**The surface energy and work function of films with (111) faces that contain aluminium from calculation**

The table lists the surface energy and work function of 9 films with (111) faces that contain aluminium, calculated with PBE in VASP.

| crystal | crystal structure | film | surface energy (J/m²) | work function (eV) |
|---|---|---|---|---|
| AlCu3(111) | Cu3Au type | 8.5 Å | 1.25 | 4.65 |
| Al3Ag(111) | Cu3Au type | 4.7 Å | 0.68 | 4.26 |
| Al3Cu(111) | Cu3Au type | 4.5 Å | 0.82 | 4.24 |
| Al2Pd(111) | antifluorite | 10.3 Å | 1.09 | 4.18 |
| Al3Ni(111) | Cu3Au type | 8.9 Å | 0.66 | 4.13 |
| ZnAl3(111) | Cu3Au type | 13.9 Å | 0.73 | 4.09 |
| Al(111) | fcc | 9.3 Å | 0.85 | 4.03 |
| Zr3Al(111) | Cu3Au type | 7.6 Å | 1.73 | 4.01 |
| Tb3Al(111) | Cu3Au type | 5.5 Å | 0.90 | 3.33 |

At the top of the surface energy scale stands Zr3Al(111) with 1.73 J/m², at the bottom Al3Ni(111) with 0.66 J/m². Ranked by surface energy, the crystals show no orderly sequence in work function.